**Computed volume per atom, band gap and density for a set of crystals that contain oxygen**

The table below lists the volume per atom, band gap and density of 8 crystals that contain oxygen. All values were calculated with PBE+D3 using SIESTA.

| crystal | structure | volume per atom (Å³) | band gap (eV) | density (g/cm³) |
|---|---|---|---|---|
| Ba3In2Se3O3 | Imm2 | 25.7 | 0.36 | 5.441 |
| LaBiS2O | P4/nmm | 23.0 | 0.82 | 6.174 |
| CdO | zinc blende | 17.0 | 0.00 | 6.269 |
| CaCu2O2 | I4_1/amd | 13.0 | 1.40 | 5.069 |
| ZnO | zinc blende | 12.1 | 0.89 | 5.562 |
| GeSnO4 | P-42_1m | 11.3 | 0.17 | 6.234 |
| NaHO | Pbcm | 9.5 | 3.49 | 2.319 |
| LiGaO2 | P4/mmm | 8.6 | 0.67 | 5.263 |

The band gap and the density tend to move in opposite directions: where the band gap is larger, the density is mostly lower. The tendency is not without exceptions. Compare LaBiS2O with Ba3In2Se3O3: the band gap of LaBiS2O, 0.82 eV, is larger than the 0.36 eV of Ba3In2Se3O3, and yet the density of LaBiS2O, 6.174 g/cm³, is higher than that of Ba3In2Se3O3, 5.441 g/cm³. Of all the crystals listed, NaHO has the largest band gap, at 3.49 eV. The smallest band gap belongs to CdO, at 0.00 eV.